The table below summarises the formation energy, longitudinal speed of sound and transverse speed of sound of 19 crystals that contain aluminium. All values were obtained from SevenNet-l3i5 calculations performed in SevenNet 0.13.0.

```
crystal        structure  formation energy (eV/atom)  longitudinal speed of sound (km/s)  transverse speed of sound (km/s)
ScAlN2            P4/mmm                       −1.43                                9.97                               5.9
Al5GaN6               R3                       −1.30                                9.59                               5.5
ZnAl2O4           spinel                       −2.63                                8.46                               4.6
Mg2Sc3AlO8          R-3m                       −3.17                                8.35                               4.6
Sc2AlN3               R3                       −1.57                                8.24                               4.2
Al6GaBP8           F-43m                       −0.52                                7.73                               4.2
Al4AsP3              R3m                       −0.61                                7.07                               3.8
Al2AsP               R3m                       −0.57                                6.43                               3.5
Al6Co             I4/mmm                       −0.21                                6.43                               2.8
Al2RhRu             P2/m                       −0.94                                6.16                               3.0
Ta2Al3C4        P6_3/mmc                       −0.31                                6.04                               2.8
Al4AgAu3O8          Imm2                       −1.92                                5.46                               2.7
BaAlGaO3F2         P-62c                       −2.90                                5.39                               2.9
TiTa3Al2C2          P3m1                       −0.64                                5.24                               2.7
Al3GaSb2P2         P-4m2                       −0.35                                5.04                               2.7
ZrAlWC              P3m1                       −0.33                                4.93                               2.5
AlRe2B2             Cmmm                       −0.23                                4.69                               2.4
Ta3Nb3AlPt            R3                       −0.26                                4.56                               2.0
Al2GaIn5Sb5P3         Pm                       −0.18                                3.88                               2.0
```

On the whole, the data show an inverse tendency, with a lower formation energy mostly found alongside a higher transverse speed of sound. Comparing Al6GaBP8 with Al4AgAu3O8 illustrates a departure from the trend. With a transverse speed of sound of 4.2 km/s against 2.7 km/s, Al6GaBP8 might be expected to follow the pattern, yet its formation energy of −0.52 eV/atom is higher than the −1.92 eV/atom found for Al4AgAu3O8. Averaged over the 4 crystals that contain oxygen, the formation energy is −2.65 eV/atom. For the other crystals the mean is −0.63 eV/atom. Of the crystals considered, Al2GaIn5Sb5P3 has the highest formation energy, at −0.18 eV/atom, whereas Mg2Sc3AlO8 has the lowest, at −3.17 eV/atom.